For this exercise we computed the elastic constant C11, elastic constant C33 and mean nearest-neighbour distance of 9 crystals of three elements with LDA, using the unnamed plane-wave code, and collected the results in the following table.

| crystal | C11 (GPa) | C33 (GPa) | mean nearest-neighbour distance (Å) |
|---|---|---|---|
| Sc2SeO2 (I-4m2) | 173 | 198.4 | 2.122 |
| AlInO3 (R3c) | 401 | 265.2 | 1.916 |
| CaWO4 (I4_1/a) | 164 | 148.4 | 1.884 |
| NbPbS2 (P6_3/mmc) | 169 | 216.4 | 2.551 |
| Al2AsP (P3m1) | 150 | 159.5 | 2.381 |
| Zn5CdSe6 (P3m1) | 104 | 131.1 | 2.426 |
| Li8SnO6 (P6_3cm) | 138 | 140.1 | 1.909 |
| Cs2PdC2 (P-3m1) | 39 | 252.3 | 2.178 |
| CaMoO4 (I4_1/a) | 165 | 145.6 | 1.872 |

For this set of crystals, the mean nearest-neighbour distance neither rises nor falls in any recognisable way with the elastic constant C33.